**Results for films with (11-20) faces: band gap and electron affinity**

The table lists the calculated band gap and electron affinity of 13 films with (11-20) faces. All values were obtained with PBE in CP2K. The structures used here were obtained from a previous relaxation with r2SCAN.

| crystal | crystal structure | film | band gap (eV) | electron affinity (eV) |
|---|---|---|---|---|
| Hg5Te2S3(11-20) | R3m | 4.4 Å | 1.601 | 3.6 |
| LuYO3(11-20) | P3m1 | 5.5 Å | 2.193 | 1.6 |
| Al2O3(11-20) | R3m | 9.1 Å | 3.420 | 3.1 |
| SrAgAs(11-20) | P6_3/mmc | 8.9 Å | 0.226 | 3.4 |
| MgSiN2(11-20) | R-3m | 4.2 Å | 0.438 | 3.6 |
| GaInSb2(11-20) | R3m | 4.5 Å | 1.058 | 3.8 |
| Al3SbAs2(11-20) | P3m1 | 6.2 Å | 0.205 | 4.8 |
| Na2PdC2(11-20) | P-3m1 | 6.7 Å | 0.515 | 3.4 |
| KSrCO3F(11-20) | P-6m2 | 10.5 Å | 3.622 | 1.7 |
| SiGe(11-20) | P-6m2 | 9.8 Å, H-capped | 1.301 | 3.3 |
| BaAgBi(11-20) | P6_3/mmc | 4.9 Å | 0.847 | 2.8 |
| AlGa2InSb4(11-20) | R3m | 4.4 Å | 1.161 | 3.7 |
| BaNa2S2(11-20) | P-3m1 | 13.6 Å | 2.415 | 1.9 |

The largest band gap in the table is found for KSrCO3F(11-20), at 3.622 eV, and the smallest for Al3SbAs2(11-20), at 0.205 eV. Where the band gap is larger, the electron affinity is mostly smaller. An exception to this trend is Hg5Te2S3(11-20): its band gap is larger than that of BaAgBi(11-20) (1.601 eV vs 0.847 eV), yet its electron affinity is larger (3.6 eV vs 2.8 eV). Among the crystals in the table, 3 contain oxygen. Their mean band gap is 3.078 eV, while that of the others is 0.977 eV.